For this report I calculated the band gaps of 12 crystals that contain oxygen with HSE06@PBE, using GPAW, and the results are collected in the table. The atomic positions and cell shapes come from a relaxation that I had done before with PBEsol. I added the mean atomic mass for comparison. It is taken from the formula and is not an output of the calculations.

| crystal | band gap (eV) | mean atomic mass (u) |
|---|---|---|
| Zr3GeO8 (Amm2) | 4.25 | 39.5 |
| K8SiSn3O12 (Pm) | 3.93 | 37.0 |
| LaInO3 (cubic perovskite) | 3.64 | 60.3 |
| Na4TeO5 (P-1) | 3.84 | 30.0 |
| ZnO (zinc blende) | 2.44 | 40.7 |
| Hf2GeSnO8 (Immm) | 3.81 | 56.4 |
| Rb2Hf2O5 (P4/mmm) | 3.55 | 67.5 |
| K2TaNbO6 (Pm) | 3.78 | 44.8 |
| CsRbO2 (Pmmn) | 3.51 | 62.6 |
| Ga2PbO4 (Cc) | 4.73 | 58.7 |
| CaHfAl2O6 (I-42m) | 4.99 | 36.9 |
| Bi4TeSeO4 (Cmmm) | 0.75 | 110.6 |

I found the largest band gap for CaHfAl2O6, at 4.99 eV, while the smallest belongs to Bi4TeSeO4, at 0.75 eV. In general I found that a higher mean atomic mass goes together with a smaller band gap, but not in every case. I noticed at least one case that does not fit. With 60.3 u, the mean atomic mass of LaInO3 is higher than the 40.7 u of ZnO, but the band gap of LaInO3 is larger, at 3.64 eV against 2.44 eV.

Calculations like these do not show whether all of these crystals can actually be made, and some of them exist only on paper.